**Crystals of space group P-43m: calculated band gap and volume per atom**

This table covers 12 crystals of space group P-43m. The columns give band gap and volume per atom, calculated with PBEsol+D3(BJ) using GPAW 26.7.0. The mean atomic mass comes directly from the formula, not from the calculations.

| crystal | band gap (eV) | mean atomic mass (u) | volume per atom (Å³) |
|---|---|---|---|
| Na5Li3O4 | 2.881 | 16.65 | 11.608 |
| Zn4SeS3 | 1.896 | 54.58 | 19.413 |
| Zn4TeSe3 | 1.109 | 78.25 | 22.883 |
| Cd4SeS3 | 0.894 | 78.10 | 24.693 |
| Cd4Se3S | 0.642 | 89.83 | 26.302 |
| Cd3HgTe4 | 0.396 | 131.03 | 32.795 |
| B4AsN3 | 0.391 | 20.02 | 7.557 |
| Ga4C | 0.000 | 58.18 | 15.447 |
| Hg4SeS3 | 0.000 | 122.19 | 25.678 |
| Hg4TeSe3 | 0.000 | 145.86 | 29.366 |
| CdHg3Te4 | 0.000 | 153.07 | 33.126 |
| Ga4BiP3 | 0.000 | 72.60 | 22.355 |

CdHg3Te4 has the largest volume per atom in the table, at 33.126 Å³. B4AsN3 has the smallest, at 7.557 Å³. As a tendency, a larger volume per atom goes with a higher mean atomic mass.

Na5Li3O4 and B4AsN3 go against the tendency. The volume per atom is larger for Na5Li3O4, at 11.608 Å³ against 7.557 Å³. Its mean atomic mass is still lower, at 16.65 u against 20.02 u. In the series Zn4SeS3 19.413 Å³, Cd4SeS3 24.693 Å³, Hg4SeS3 25.678 Å³, one element moves down a group. The volume per atom rises at each step. The mean volume per atom is 30.241 Å³ among the 4 crystals that contain mercury. It is 18.782 Å³ among the others.